Single layers and their maximum atomic spin moment and mean nearest-neighbour distance

Below are the maximum atomic spin moment and mean nearest-neighbour distance of 12 single layers. All values were calculated with PBE using VASP 6.6.1.

```
crystal,max. spin moment of an atom (μB),mean nearest-neighbour distance (Å)
MnPS3,4.317,2.16
MnPSe3,4.275,2.32
MnZnPCl,4.260,2.38
MnBiSbTe4,4.194,2.98
MnPTe3,3.881,2.52
FeCl3,3.863,2.40
CrTe2,2.718,2.70
VSiSnC,1.945,2.11
NiF2,1.677,2.04
VSn2Se2S4,1.039,2.50
Ti2Br3Cl3,0.862,2.49
Mg3CuCl8,0.527,2.46
```

Of the crystals in the table, MnPS3 has the largest maximum atomic spin moment, at 4.317 μB, and Mg3CuCl8 the smallest, at 0.527 μB. We see no clear relation between the mean nearest-neighbour distance and the maximum atomic spin moment in this table.